Using PBEsol in Quantum ESPRESSO 7.5, we calculated the volume per atom and formation energy of 13 crystals of space group Cm, and the results are collected in the table below. Mean atomic masses come straight from the formulae rather than from the calculations.

```
crystal     volume per atom (Å³)  formation energy (eV/atom)  mean atomic mass (u)
SiPb2C                      23.0                      0.7085                113.62
AlBAs2                      18.1                      0.1354                 46.91
Hg4TeSeS2                   28.5                     −0.1423                134.13
CdSnPbTe3                   30.3                     −0.2975                136.85
Zn2PbTe2Se                  29.8                     −0.3234                112.02
La2Al6AuPt                  20.2                     −0.7577                 83.18
Hf5Se3S                     20.2                     −1.0811                129.05
Zn3CuO4                     11.7                     −1.1695                 40.46
Ti5Se3S                     17.1                     −1.2127                 56.48
Zr5Se3S                     21.0                     −1.2749                 80.57
Hf2Ti3C2N3                  10.5                     −1.5620                 56.66
Y2Sc3InN6                   12.5                     −1.5951                 42.63
MgZn3O4                     11.8                     −1.7760                 35.56
```

CdSnPbTe3 has the largest volume per atom in the table, 30.3 Å³, and Hf2Ti3C2N3 the smallest volume per atom, 10.5 Å³. A larger volume per atom tends to go with a higher mean atomic mass in this table. One pair that breaks the pattern is Y2Sc3InN6 and Hf2Ti3C2N3. Although Y2Sc3InN6 has a larger volume per atom (12.5 Å³, compared with 10.5 Å³ for Hf2Ti3C2N3), its mean atomic mass is lower (42.63 u, compared with 56.66 u). Averaged over the 3 crystals that contain tellurium, the volume per atom is 29.5 Å³. For the others, it is 16.6 Å³. The volume per atom goes up at some steps and down at others in Ti5Se3S 17.1 Å³, Zr5Se3S 21.0 Å³, Hf5Se3S 20.2 Å³, where one element descends its group.